Crystals of space group P4/nmm that contain silver, calculated density, formation energy and volume per atom

The table holds density, formation energy and volume per atom for 6 crystals of space group P4/nmm that contain silver. The values come from r2SCAN calculations run in GPAW 26.7.0.

```
crystal  density (g/cm³)  formation energy (eV/atom)  volume per atom (Å³)
CuAg                 9.8                        0.07                  14.5
ZrAg                 8.3                       −0.14                  20.0
ZrAgGe2              7.9                       −0.40                  18.0
MgAgP                5.1                       −0.34                  17.7
NaAgSe               5.0                       −0.65                  23.4
CsAgCl2              4.1                       −1.47                  31.6
```

The tendency is clear but not strict: a higher formation energy usually means a smaller volume per atom. An exception: ZrAg, with formation energy −0.14 eV/atom, has a volume per atom of 20.0 Å³, while ZrAgGe2, with formation energy −0.40 eV/atom, has 18.0 Å³. So ZrAg has the higher formation energy, but its volume per atom is larger. Of all entries, CsAgCl2 has the largest volume per atom, at 31.6 Å³, and CuAg the smallest, at 14.5 Å³.